Results for crystals that contain bismuth: minimum direct gaps

Calculated minimum direct gaps for 14 crystals that contain bismuth are tabulated here. Method: optB88-vdW, program: VASP. The crystal structures had been relaxed with PBE+D3(BJ) before these calculations. The atomic mass column is taken from the formula and was not calculated.

```
crystal,structure,minimum direct gap (eV),mean atomic mass (u)
LiBiCl4,C2/m,3.0,59.6
BiAsN2F2,C2/c,2.2,58.3
BiSCl,Pnma,1.9,92.2
BiIO,P4/nmm,1.8,117.3
AgBiCl4,C2/m,1.6,76.4
Bi4S3O3,C2,1.2,98.0
NbBiC2,R3m,1.0,81.5
Bi2S2O,P4/nmm,0.9,99.6
CuBiCl4,C2/m,0.7,69.1
InBiSe3,C2/m,0.4,112.1
BiSb3Te2Se4,Pm,0.3,114.5
Bi2Te3,R-3m,0.2,160.2
BiSbTe2Se,R3m,0.2,133.0
Bi3As3Te4Se2,P3m1,0.2,126.7
```

Crystals that contain tellurium, 4 in all, show a mean minimum direct gap of 0.2 eV. For the others the mean is 1.5 eV. Where the mean atomic mass is higher, the minimum direct gap is smaller in most cases. BiIO and CuBiCl4 run against this: BiIO has the higher mean atomic mass (117.3 u against 69.1 u), yet its minimum direct gap is larger, 1.8 eV against 0.7 eV.